Table of formation energy, band gap and volume per atom for crystals of space group Imm2

The table holds calculated formation energy, band gap and volume per atom. It covers 7 crystals of space group Imm2. The method is LDA, and the program is CP2K.

| crystal | formation energy (eV/atom) | band gap (eV) | volume per atom (Å³) |
|---|---|---|---|
| Cs3KAg4O4 | -0.88 | 1.491 | 24.17 |
| GaIn2As3 | -0.24 | 0.000 | 25.73 |
| GaIn4Sb4As | -0.12 | 0.000 | 31.22 |
| Ga4InP5 | -0.37 | 1.322 | 20.67 |
| Zn7SeS6 | -0.90 | 1.755 | 19.12 |
| Al2In3P5 | -0.38 | 1.210 | 22.78 |
| ScAlInN3 | -1.22 | 1.827 | 10.54 |

- The mean band gap is 0.441 eV for the 3 crystals that contain gallium. For the remaining crystals it is 1.571 eV.
- A larger band gap tends to go with a lower formation energy.
- Compare Ga4InP5 with Al2In3P5. The band gap of Ga4InP5, 1.322 eV, is larger than the 1.210 eV of Al2In3P5. The formation energy of Ga4InP5, -0.37 eV/atom, is higher than the -0.38 eV/atom of Al2In3P5. This goes against the tendency.